This table holds the calculated formation energy and band gap of 14 crystals that contain lithium. The calculations were done in CP2K at the PBE+D3 level.

```
crystal         structure  formation energy (eV/atom)  band gap (eV)
Li3BrO              Pm-3m                      −1.879          4.638
Li2ZnCl4           spinel                      −1.680          4.302
Li2AgBr3             C2/m                      −1.333          2.428
KLiAgI3              Pmm2                      −1.214          2.432
Na7LiSe4            P-43m                      −1.074          2.060
K5LiSe3             P-62m                      −1.047          1.342
LiGaS2              P-3m1                      −1.032          1.419
BaLiB3S6               Cc                      −1.027          2.849
BaSrLi2B6S12           P1                      −1.019          2.826
LiGaSeS                Cm                      −0.960          0.180
LiInSe2             I-42d                      −0.926          1.611
LiGaSe2             P-3m1                      −0.815          0.602
Li2Ag2Sn2Sb3As       Fmm2                      −0.124          0.000
LiCu                 R-3m                      −0.090          0.000
```

On the whole, a larger band gap tends to come with a lower formation energy. This does not hold for BaLiB3S6 and Li2AgBr3. The band gap of BaLiB3S6 is larger (2.849 eV against 2.428 eV), but its formation energy of −1.027 eV/atom is higher than the −1.333 eV/atom of Li2AgBr3. The 3 crystals that contain gallium have a mean band gap of 0.734 eV, while the others average 2.226 eV.